### Change in volume per atom, maximum gap near the Fermi level and distance to the site's neighbours for a set of point defects in crystals that contain aluminium

In the table below are the change in volume per atom, maximum gap near the Fermi level and distance to the site's neighbours of 13 point defects in crystals that contain aluminium. These values were not taken from elsewhere but calculated by us with PBE in CP2K 2026.2.

| crystal | crystal structure | defect | change in volume (%) | max. gap near the Fermi level (eV) | mean distance to neighbours (Å) |
|---|---|---|---|---|---|
| CsAlO2 | Fd-3m | F-doped, cell of 32 atoms | 2.5 | 3.79 | 1.96 |
| AlGaO3 | P2_1 | 16.7% N | 3.7 | 1.97 | 1.92 |
| AlP | wurtzite | 5.56% Sn | 1.7 | 1.48 | 2.60 |
| Al2GaN3 | P6_3mc | 16.7% C | 1.9 | 1.45 | 2.02 |
| Al3Ga2As3P2 | Cm | 11.1% Si | -0.3 | 1.36 | 2.40 |
| Al2AsP | P-4m2 | Se-doped, cell of 32 atoms | -0.3 | 1.24 | 2.57 |
| ZnAl4SnO8 | C2/m | 6.25% N | -1.2 | 1.14 | 1.94 |
| Al4SbAs3 | Pmm2 | Te-doped, cell of 32 atoms | -0.1 | 1.05 | 2.76 |
| Al3SbAs2 | I-4m2 | Sn-doped, cell of 30 atoms | 0.2 | 0.87 | 2.64 |
| AlIn2AsP2 | I-4m2 | Si-doped, cell of 30 atoms | -0.2 | 0.63 | 2.58 |
| Al4Sb3As | Amm2 | Zn-doped, cell of 32 atoms | -0.3 | 0.27 | 2.64 |
| Al2SbAs | R3m | Pb-doped, cell of 28 atoms | 2.8 | 0.25 | 2.88 |
| Al3In2Sb5 | R3m | 7.14% Si | -0.3 | 0.22 | 2.66 |

Of all the entries, Pb-doped Al2SbAs shows the largest distance to the site's neighbours, namely 2.88 Å, and AlGaO3 with 16.7% N the smallest, namely 1.92 Å. Looking across the table, the distance to the site's neighbours and the maximum gap near the Fermi level mostly move in opposite directions, so that a larger distance to the site's neighbours usually comes with a smaller maximum gap near the Fermi level.

This tendency does not hold everywhere. AlP with 5.56% Sn has a larger distance to the site's neighbours than ZnAl4SnO8 with 6.25% N (2.60 Å against 1.94 Å), yet its maximum gap near the Fermi level of 1.48 eV is larger than the 1.14 eV of ZnAl4SnO8 with 6.25% N. The mean distance to the site's neighbours of the 3 crystals that contain oxygen is 1.94 Å. The crystals that remain have a mean distance to the site's neighbours of 2.58 Å.